For 13 crystals of four elements, the table gives the formation energy and density of states near the Fermi level as obtained from PBEsol calculations carried out with VASP 6.6.1.

| crystal | formation energy (eV/atom) | DOS within 0.2 eV of the Fermi level (states/eV per atom) |
|---|---|---|
| Li4SiGeP4 (Amm2) | -0.167 | 0.21 |
| TiTaMoSi6 (P2) | -0.614 | 0.33 |
| HfTa2NbC4 (Pmm2) | -0.773 | 0.32 |
| Ga2NiSnO6 (P-6m2) | -1.348 | 0.11 |
| Ta2NbW2C5 (C2/m) | -0.331 | 0.39 |
| LiYZn4Ge4 (P4mm) | -0.229 | 0.20 |
| MnFeMo4B4 (P4/m) | -0.507 | 0.47 |
| ScVSi2Ge2 (Amm2) | -0.405 | 0.32 |
| CrMoSe2C2 (P2/m) | 0.568 | 0.49 |
| LaGa2BiS6 (P4/mmm) | -0.598 | 0.25 |
| ScVAlC (P-6m2) | -0.498 | 0.51 |
| AlAuSeS (Pmn2_1) | -0.407 | 0.19 |
| Bi2I2NCl (P-4m2) | 0.260 | 0.29 |

If the crystals are sorted by formation energy, their density of states near the Fermi level shows no clear pattern. If we separate the 4 crystals that contain carbon from the others, their mean density of states near the Fermi level is 0.43 states/eV per atom against 0.26 states/eV per atom.